This file holds band gaps for 13 crystals of space group P-4m2. The values come from rSCAN calculations run in GPAW 26.7.0. The structures used here come from an earlier relaxation with PBE. Note on mean atomic mass: it is derived from the formula alone.

\begin{tabular}{lrr}
\hline
crystal & band gap (eV) & mean atomic mass (u) \\
\hline
ZrTiO4 & 2.77 & 34 \\
GaAlP2 & 1.93 & 40 \\
Al2AsP & 1.58 & 40 \\
Al2SbP & 0.93 & 52 \\
ZrHfO4 & 4.76 & 56 \\
Ga2AsP & 1.30 & 61 \\
Nb4Pd3P8 & 0.00 & 63 \\
AlInAs2 & 0.93 & 73 \\
GaInAs2 & 0.00 & 84 \\
In2AsP & 0.29 & 84 \\
GaAlSb2 & 0.65 & 85 \\
InAlSb2 & 0.69 & 96 \\
AlGaBi2 & 0.00 & 129 \\
\hline
\end{tabular}

Going down the group for one element, the band gap falls without a break: Al2AsP 1.58 eV, Ga2AsP 1.30 eV, In2AsP 0.29 eV. The table shows a trend. Where the mean atomic mass is higher, the band gap is mostly smaller. The trend does not hold for InAlSb2 and Nb4Pd3P8. Mean atomic mass: 96 u for InAlSb2, 63 u for Nb4Pd3P8. Band gap: 0.69 eV for InAlSb2, 0.00 eV for Nb4Pd3P8. So InAlSb2 has the higher mean atomic mass, but its band gap is larger.